Table 1 lists the density, volume per atom and density of states near the Fermi level of 9 crystals of space group C2/m, calculated at the r2SCAN level with VASP. Mean atomic masses were taken from the formulas and are not results of the calculations.

```
crystal    density (g/cm³)  volume per atom (Å³)  mean atomic mass (u)  DOS within 0.2 eV of the Fermi level (states/eV per atom)
ZrNbRe2               13.8                 16.77                   139                                                      0.524
TiAl3                  3.3                 16.22                    32                                                      0.497
CoGe                   8.4                 12.96                    66                                                      0.488
Pt2W3Si4              13.5                 14.43                   117                                                      0.450
In2Pd3Bi2             10.4                 22.11                   138                                                      0.404
Cu5Pt                 11.6                 12.24                    85                                                      0.302
Al2Cu                  4.6                 14.13                    39                                                      0.263
Sc2FeRuO6              4.8                 11.93                    34                                                      0.255
Hf3As4                 8.9                 22.17                   119                                                      0.169
```

Of all entries, ZrNbRe2 has the highest density (13.8 g/cm³) and TiAl3 the lowest (3.3 g/cm³). There is a clear tendency for the mean atomic mass to be higher in crystals whose density is higher. For Pt2W3Si4 and In2Pd3Bi2, the trend does not hold: the density is 13.5 g/cm³ for Pt2W3Si4 and 10.4 g/cm³ for In2Pd3Bi2, whereas the mean atomic mass is 117 u and 138 u, respectively, so the mean atomic mass of Pt2W3Si4 is lower. Despite heavier atoms, In2Pd3Bi2 falls below Pt2W3Si4 in density. Each atom of In2Pd3Bi2 occupies 22.11 Å³, compared with 14.43 Å³ in Pt2W3Si4, and since density is mean atomic mass over volume per atom, this larger volume decides the comparison.